The 10 crystals of space group I4_1/a that contain oxygen in the table come with their minimum direct gap, volume per atom, maximum zone-centre phonon frequency without LO shift and lattice thermal conductivity at 300 K. These are r2SCAN results from the unnamed code.

| crystal | minimum direct gap (eV) | volume per atom (Å³) | max. phonon at Γ, no LO shift (cm⁻¹) | lattice thermal conductivity at 300 K (W/(m K)) |
|---|---|---|---|---|
| BaMoO4 | 4.5 | 16.76 | 907.63 | 3 |
| MoPbO4 | 3.1 | 14.96 | 884.19 | 1 |
| SrMoO4 | 4.2 | 14.62 | 902.41 | 4 |
| CaMoO4 | 3.8 | 12.95 | 894.82 | 3 |
| YVO4 | 3.2 | 11.80 | 847.47 | 7 |
| LuVO4 | 2.9 | 11.31 | 843.15 | 6 |
| ZrGeO4 | 4.7 | 10.48 | 794.05 | 13 |
| ScVO4 | 2.8 | 10.41 | 838.87 | 5 |
| HfGeO4 | 5.1 | 10.33 | 800.24 | 13 |
| TiGeO4 | 3.1 | 9.46 | 810.70 | 5 |

BaMoO4 has the largest volume per atom here (16.76 Å³). TiGeO4 has the smallest (9.46 Å³). Where the maximum zone-centre phonon frequency without LO shift is higher, the volume per atom is usually larger too.

TiGeO4 breaks the pattern when set beside ZrGeO4. Its maximum zone-centre phonon frequency without LO shift is higher (810.70 cm⁻¹ against 794.05 cm⁻¹). Its volume per atom, however, is smaller (9.46 Å³ against 10.48 Å³). 4 crystals in the table contain molybdenum. Their mean volume per atom is 14.82 Å³, compared with 10.63 Å³ for the remaining ones.